This section records the volume per atom and effective electron mass calculated for 9 crystals of three elements. All values came from PBE calculations carried out in CP2K.

\begin{tabular}{lrrr}
\hline
crystal & structure & volume per atom (Å³) & electron mass (mₑ) \\
\hline
Ga7As3P4 & R3m & 22.2 & 0.05 \\
Lu2CdSe4 & spinel & 28.5 & 0.13 \\
Sr2SnO4 & I4/mmm & 15.7 & 0.35 \\
SnSiO4 & P-3m1 & 22.5 & 0.42 \\
LuYF6 & P2/m & 14.7 & 0.54 \\
Ca2SbI & P3m1 & 39.6 & 0.68 \\
Zr3HfO8 & I-42m & 11.4 & 0.83 \\
Zr3HfO8 & Amm2 & 11.4 & 0.85 \\
KLaCl4 & R-3m & 31.2 & 2.20 \\
\hline
\end{tabular}

The effective electron mass ranged from 0.05 mₑ for Ga7As3P4 to 2.20 mₑ for KLaCl4. Knowing the effective electron mass of a crystal in this table gave little indication of its volume per atom.